Computed volume per atom, density of states near the Fermi level and Fermi velocity across crystals that contain aluminium

The table covers 10 crystals that contain aluminium. Each row gives volume per atom, density of states near the Fermi level and Fermi velocity as calculated with revPBE, using GPAW.

| crystal | structure | volume per atom (Å³) | DOS within 0.2 eV of the Fermi level (states/eV per atom) | mean Fermi velocity (×10⁵ m/s) |
|---|---|---|---|---|
| Al2W | antifluorite | 19.304 | 1.176 | 3.680 |
| Al2AsP | R-3m | 17.734 | 0.330 | 6.995 |
| LiAl | Fd-3m | 16.492 | 0.182 | 5.432 |
| AlPt | WC type | 15.505 | 0.272 | 9.112 |
| Al2Cu | CdI2 type | 15.037 | 0.276 | 9.556 |
| VAl | WC type | 14.821 | 0.713 | 3.470 |
| AlCu2Ag | F-43m | 14.517 | 0.277 | 12.267 |
| AlRu | WC type | 14.321 | 0.560 | 5.904 |
| Al2Ni | CdI2 type | 14.123 | 0.405 | 6.117 |
| AlNi | R-3m | 12.840 | 0.421 | 6.107 |

- The volume per atom ranges from 12.840 Å³ for AlNi up to 19.304 Å³ for Al2W.
- The volume per atom tells you little about the density of states near the Fermi level here. The two show no clear link in this table.
- Al2Cu and VAl have nearly the same volume per atom, 15.037 Å³ and 14.821 Å³, but their density of states near the Fermi level differs clearly: 0.276 states/eV per atom against 0.713 states/eV per atom.